For 7 crystals with the rock-salt structure, the density of states near the Fermi level, elastic constant C44, lattice parameter a and formation energy were calculated in SIESTA at the optB88-vdW level and are listed below.

```
crystal  DOS within 0.2 eV of the Fermi level (states/eV per atom)  C44 (GPa)  a (Å)  formation energy (eV/atom)
LaS                                                            0.6         22  5.907                      -2.435
YS                                                             0.5         23  5.533                      -2.356
ScS                                                            0.5         36  5.222                      -2.222
CdO                                                            0.0         53  4.761                      -1.347
ZrN                                                            0.3        112  4.607                      -2.189
HfN                                                            0.3        113  4.546                      -2.133
TiN                                                            0.4        167  4.255                      -2.191
```

The ranking by elastic constant C44 is the exact reverse of the ranking by lattice parameter a. Each step in ScS 36 GPa, YS 23 GPa, LaS 22 GPa swaps one element for a heavier member of the same group, and each step lowers the elastic constant C44.